### Point defects in crystals that contain sulfur, substitution energy and density of states near the Fermi level from calculation

The table lists the substitution energy and density of states near the Fermi level of 15 point defects in crystals that contain sulfur, calculated with r2SCAN in VASP.

| crystal | crystal structure | defect | substitution energy (eV) | DOS within 0.4 eV of the Fermi level (states/eV per atom) |
|---|---|---|---|---|
| PaSO | half-Heusler | P-doped, cell of 24 atoms | 1.4 | 1.23 |
| ScS | rock salt | Br-doped, cell of 32 atoms | 2.2 | 0.53 |
| Rh3Pb2S2 | R-3m | P-doped, cell of 28 atoms | 0.5 | 0.45 |
| Bi4SeS | P-3m1 | I-doped, cell of 36 atoms | -0.8 | 0.42 |
| V2AuPdS4 | P-3m1 | Mn-doped, cell of 32 atoms | 2.0 | 0.42 |
| Cu3AsS4 | P-43m | Si-doped, cell of 32 atoms | -2.0 | 0.40 |
| Re3SnTe4S4 | R3m | Se-doped, cell of 48 atoms | 0.3 | 0.40 |
| TiS | WC type | Mn-doped, cell of 36 atoms | 2.0 | 0.31 |
| HfTaNb2S8 | – | N-doped, sheet, cell of 36 atoms | 0.3 | 0.30 |
| Re3MoTe4S4 | R3m | Sb-doped, cell of 48 atoms | 2.9 | 0.27 |
| ThSiS | I4/mmm | Cl-doped, cell of 30 atoms | 0.6 | 0.23 |
| Hg2TeS | R3m | Bi-doped, cell of 28 atoms | 1.3 | 0.17 |
| Cd4TeS3 | R-3m | In-doped, cell of 32 atoms | 0.0 | 0.10 |
| Cu2GeS3 | Imm2 | Te-doped, cell of 30 atoms | 0.8 | 0.09 |
| LaZnSbS | P4/nmm | Zr-doped, cell of 32 atoms | 2.1 | 0.08 |

P-doped PaSO has the highest density of states near the Fermi level in the table (1.23 states/eV per atom), and Zr-doped LaZnSbS has the lowest density of states near the Fermi level (0.08 states/eV per atom). Substitution energy and density of states near the Fermi level show no systematic correlation here. All defects are neutral, and their energies refer to exchange of atoms with the pure elements.